**Computed bulk modulus and mean nearest-neighbour distance of selected crystals that contain arsenic**

This table holds calculated bulk modulus and mean nearest-neighbour distance for 9 crystals that contain arsenic. The calculations were done in VASP at the PBE level. Mind that the mean atomic mass is not calculated here. It is fixed by the chemical formula.

| crystal | bulk modulus (GPa) | mean atomic mass (u) | mean nearest-neighbour distance (Å) |
|---|---|---|---|
| Li2TaAsO6 (R-3) | 162.8 | 37 | 1.896 |
| AlCuAsBr (I2_12_12_1) | 26.6 | 61 | 2.388 |
| Ga3SbAsP (P3m1) | 57.1 | 73 | 2.474 |
| AlIn2AsP2 (P3m1) | 61.8 | 66 | 2.518 |
| Ga2InAs3 (P6_3mc) | 54.6 | 80 | 2.523 |
| Al3GaSb2As2 (Fmm2) | 55.7 | 68 | 2.559 |
| AlGa2Sb2As (Imm2) | 50.5 | 81 | 2.603 |
| Ca2Cd2SbAsI2 (Fmm2) | 15.8 | 94 | 2.804 |
| BaCd2As2 (P-3m1) | 44.6 | 102 | 2.894 |

Crystals with a larger mean nearest-neighbour distance mostly have a higher mean atomic mass as well. The tendency does not hold for AlIn2AsP2 and Ga3SbAsP. With 2.518 Å against 2.474 Å, AlIn2AsP2 has the larger mean nearest-neighbour distance, but with 66 u against 73 u, its mean atomic mass is lower. The largest mean nearest-neighbour distance in the table belongs to BaCd2As2, at 2.894 Å. The smallest belongs to Li2TaAsO6, at 1.896 Å.